Table of band gaps for crystals of four elements

Listed here are band gaps for 18 crystals of four elements. They were obtained from calculations with VASP 6.6.1 at the G0W0@HSE06 level. All calculations used geometries relaxed beforehand with r2SCAN. Unlike the other columns, the mean atomic mass is obtained from the formula and not computed.

<table>
<tr><th>crystal</th><th>structure</th><th>band gap (eV)</th><th>mean atomic mass (u)</th></tr>
<tr><td>K2BiSbO4</td><td>C2</td><td>3.42</td><td>59</td></tr>
<tr><td>Ba2TaFeO6</td><td>Fm-3m</td><td>3.49</td><td>61</td></tr>
<tr><td>AlGa3Te2S4</td><td>Cm</td><td>3.76</td><td>62</td></tr>
<tr><td>InCu2BTe4</td><td>I-4</td><td>1.61</td><td>95</td></tr>
<tr><td>Ca2ScTaO6</td><td>Fm-3m</td><td>5.61</td><td>40</td></tr>
<tr><td>BiSbSeO2</td><td>Cmmm</td><td>0.55</td><td>88</td></tr>
<tr><td>Na2BiSbO4</td><td>C2</td><td>2.59</td><td>55</td></tr>
<tr><td>AlGa2In2P5</td><td>R3m</td><td>2.07</td><td>55</td></tr>
<tr><td>ZrHf2GeO8</td><td>C2/m</td><td>4.66</td><td>54</td></tr>
<tr><td>HfZnGa2N4</td><td>I-42m</td><td>3.65</td><td>55</td></tr>
<tr><td>Mg2GeSnS6</td><td>R3</td><td>2.48</td><td>43</td></tr>
<tr><td>Mg2Al3GaO8</td><td>Cm</td><td>7.22</td><td>23</td></tr>
<tr><td>Ba2TiSnO6</td><td>P4mm</td><td>4.77</td><td>54</td></tr>
<tr><td>Zn2BeSeS2</td><td>P3m1</td><td>3.73</td><td>47</td></tr>
<tr><td>AlGaIn2Te4</td><td>I-42m</td><td>0.53</td><td>105</td></tr>
<tr><td>Mg2AlGa3O8</td><td>Cm</td><td>5.88</td><td>29</td></tr>
<tr><td>Ba2LaTaO6</td><td>C2/m</td><td>5.53</td><td>69</td></tr>
<tr><td>Zn3CdTe2Se2</td><td>P3m1</td><td>1.22</td><td>90</td></tr>
</table>

In this table the band gap is largest for Mg2Al3GaO8 and smallest for AlGaIn2Te4, with values of 7.22 eV and 0.53 eV. The band gap and the mean atomic mass broadly move in opposite directions: a larger band gap usually comes with a lower mean atomic mass. The tendency does not hold for Ba2LaTaO6 compared with Mg2GeSnS6. With a larger band gap (5.53 eV, against 2.48 eV for Mg2GeSnS6), Ba2LaTaO6 has a higher mean atomic mass, 69 u against 43 u.